Calculated Debye temperature and density for crystals that contain indium

Calculated data: Debye temperature and density of 17 crystals that contain indium. Method: GFN1-xTB. Program: tblite.

```
crystal,structure,elastic Debye temperature (K),density (g/cm³)
In4As3P,R3m,189.9,5.4
In7As5P2,R3m,193.7,5.3
In8As5P3,P2,204.3,5.2
Al2Ga3InAs6,C222,255.3,4.9
GaInAsP,P-4m2,265.1,4.9
Ga3InAs2P2,Fmm2,299.9,4.7
Ga2In3AsP4,R3m,289.4,4.6
Ga2InAsP2,Cc,307.9,4.6
GaIn6P7,R3m,274.5,4.5
AlIn2AsP2,P3m1,254.5,4.4
InP,R-3m,237.3,4.4
Ga5In3P8,P3m1,330.9,4.1
AlIn3P4,P-4m2,287.1,4.1
Al3Ga2InAs3P3,P1,305.5,4.0
AlGa3In2P6,C2,347.6,3.9
Al2Ga2InP5,Imm2,377.0,3.4
Al4GaInB2P8,Pm,446.7,3.0
```

Al4GaInB2P8 has the highest Debye temperature in the table, 446.7 K. In4As3P has the lowest Debye temperature, 189.9 K. Debye temperature and density tend to move in opposite directions. Where the Debye temperature is higher, the density is mostly lower. An example that breaks the trend is Ga3InAs2P2, whose Debye temperature of 299.9 K is higher than the 254.5 K of AlIn2AsP2, but whose density of 4.7 g/cm³ is higher than the 4.4 g/cm³ of AlIn2AsP2. The mean Debye temperature is 318.2 K over the 11 crystals that contain gallium. Over the others it is 227.8 K.